Using the unnamed code at the HSE06 level, I obtained the lattice parameter a and elastic constant C11 for 8 crystals with the antifluorite structure, as tabulated below.

```
crystal  a (Å)  C11 (GPa)
Be2C     4.306      612.1
Al2Co    5.590      208.4
Zn2Si    5.908      108.7
Zn2Ge    6.023       91.8
Cd2Si    6.442       88.2
K2O      6.396       67.8
Rb2O     6.774       62.2
Zn2Sn    6.412       58.6
```

At the upper end of the elastic constant C11 values lies Be2C with 612.1 GPa. At the lower end lies Zn2Sn with 58.6 GPa. In general, the elastic constant C11 is lower where the lattice parameter a is larger, although the trend is not strict.

An exception is found for Cd2Si and K2O: the lattice parameter a of Cd2Si is larger (6.442 Å against 6.396 Å), yet its elastic constant C11 is higher (88.2 GPa against 67.8 GPa). Along the series Zn2Si 108.7 GPa, Zn2Ge 91.8 GPa, Zn2Sn 58.6 GPa, the elastic constant C11 falls at every step.